Mean nearest-neighbour distance and density of crystals that contain fluorine

For 17 crystals that contain fluorine, I calculated mean nearest-neighbour distance and density with SevenNet-0+D3(BJ) in SevenNet, and the table collects them. Calculations like these do not show whether all of these crystals can actually be made, and some exist only on paper.

```
crystal,structure,mean nearest-neighbour distance (Å),density (g/cm³)
MgB2F8,P-3m1,1.4590,2.55
CaF2,fluorite,2.3705,3.16
SbI3Cl7F,P1,2.3614,3.36
KCdCO3F,P-6m2,1.7741,3.86
Rb2MnF4,I4/mmm,2.3181,3.93
SbI3F8,P-1,2.0088,4.19
Ti2BrN2F,Pmm2,2.1023,4.21
K2HgF4,I4/mmm,2.3472,4.23
Rb2ZnF4,I4/mmm,2.2743,4.32
BaSrF4,P4/mmm,2.5871,4.51
CsF,rock salt,3.0201,4.58
BaLiF3,cubic perovskite,2.1761,5.15
LiAgF2,R-3m,2.0382,5.26
CaPbF4,P4/nmm,2.3010,5.72
ZrNF,half-Heusler,2.2512,5.87
Cd2HgF6,C2/c,2.3584,7.20
HgF,I4/mmm,2.1803,9.56
```

In this table, density and mean nearest-neighbour distance don't appear to be related in any clear way. Of all entries, CsF shows the largest mean nearest-neighbour distance, 3.0201 Å, and MgB2F8 the smallest, 1.4590 Å.